## Table of volume per atom, density and Grüneisen parameter for crystals of space group P-43m

This table covers 6 crystals of space group P-43m. For each crystal it gives the volume per atom, density and Grüneisen parameter. The values come from calculations with LDA, run in VASP.

| crystal | volume per atom (Å³) | density (g/cm³) | Grüneisen parameter at 300 K |
|---|---|---|---|
| Na5Li3Te4 | 27.12 | 3.297 | 1.304 |
| B4AsN3 | 7.53 | 4.416 | 1.117 |
| B4As3N | 11.20 | 5.226 | 0.953 |
| ZnBe3Se4 | 17.78 | 4.767 | 0.854 |
| Zn3BeSe4 | 20.32 | 5.323 | 0.823 |
| Cd3HgSe4 | 27.54 | 6.434 | 0.295 |

In most cases, the crystal with the higher density has the smaller Grüneisen parameter. Compare B4As3N with ZnBe3Se4. The density is higher for B4As3N (5.226 g/cm³ against 4.767 g/cm³). The Grüneisen parameter is larger for B4As3N (0.953 against 0.854). This runs against the tendency.

3 crystals in the table contain selenium. Their mean Grüneisen parameter is 0.657. The mean for the other crystals is 1.125. Na5Li3Te4 has the largest Grüneisen parameter in the table, at 1.304. Cd3HgSe4 has the smallest, at 0.295.